## Table of density and volume per atom for crystals of the NiAs type

Calculations with PBE in VASP 6.6.1 gave the density and volume per atom shown here. The table contains 9 crystals of the NiAs type. The mean atomic mass was taken from the formula, not from the calculations.

```
crystal  density (g/cm³)  volume per atom (Å³)  mean atomic mass (u)
LiBe                 1.3                 10.31                   8.0
ScS                  3.5                 18.15                  38.5
BAs                  5.7                 12.59                  42.9
AlRu                 7.5                 14.12                  64.0
CdS                  5.7                 21.19                  72.2
WC                  15.3                 10.63                  97.9
SbBr                 6.3                 26.70                 100.8
CuW                 12.9                 15.94                 123.7
HgTe                 9.3                 29.43                 164.1
```

A higher density tends to go with a higher mean atomic mass. The rule does not hold for every pair. WC and HgTe go against this tendency. WC has the higher density of the two (15.3 g/cm³ against 9.3 g/cm³). Yet its mean atomic mass is lower (97.9 u against 164.1 u). Density is mean atomic mass over volume per atom. HgTe has heavier atoms than WC. Its volume per atom is larger, at 29.43 Å³ against 10.63 Å³. This outweighs the mass, so HgTe is less dense. The largest value of the density is 15.3 g/cm³, for WC. The smallest is 1.3 g/cm³, for LiBe.